### Calculated mean nearest-neighbour distance and minimum direct gap of crystals that contain tin

Values: mean nearest-neighbour distance and minimum direct gap of 11 crystals that contain tin, obtained from PBE calculations run in Quantum ESPRESSO. The column of mean atomic mass is taken from the formula alone.

| crystal | structure | mean nearest-neighbour distance (Å) | minimum direct gap (eV) | mean atomic mass (u) |
|---|---|---|---|---|
| Cs2SnI6 | Fm-3m | 3.211 | 0.25 | 127.33 |
| BaCu2SnSe4 | Ama2 | 2.592 | 0.41 | 87.38 |
| Hf3Sn3N8 | P-6 | 2.046 | 1.06 | 71.69 |
| Ba3SnS4 | Pm-3m | 3.154 | 1.06 | 82.37 |
| BaSn2PbS4 | C2/m | 2.872 | 1.11 | 88.77 |
| TiNiSn | half-Heusler | 2.578 | 1.20 | 75.09 |
| SiSnSe4 | I-4 | 2.346 | 1.65 | 77.11 |
| Na6Sn2S7 | C2/c | 2.593 | 2.04 | 39.99 |
| ZrSnPb2O6 | P4mm | 2.162 | 2.53 | 72.03 |
| CaZr2SnO6 | Pmm2 | 2.076 | 3.13 | 43.72 |
| Sr2ZrSnO6 | Fm-3m | 2.236 | 3.98 | 48.12 |

Broadly, mean nearest-neighbour distance and mean atomic mass rise together, so a larger mean nearest-neighbour distance usually means a higher mean atomic mass. Compare Na6Sn2S7 and ZrSnPb2O6: the mean nearest-neighbour distance is 2.593 Å against 2.162 Å, so larger for Na6Sn2S7, but the mean atomic mass of Na6Sn2S7, 39.99 u, is lower than the 72.03 u of ZrSnPb2O6. The mean nearest-neighbour distance is largest for Cs2SnI6, at 3.211 Å, and smallest for Hf3Sn3N8, at 2.046 Å. BaCu2SnSe4 and Na6Sn2S7 almost match in mean nearest-neighbour distance (2.592 Å against 2.593 Å). Their mean atomic masses, 87.38 u and 39.99 u, do not.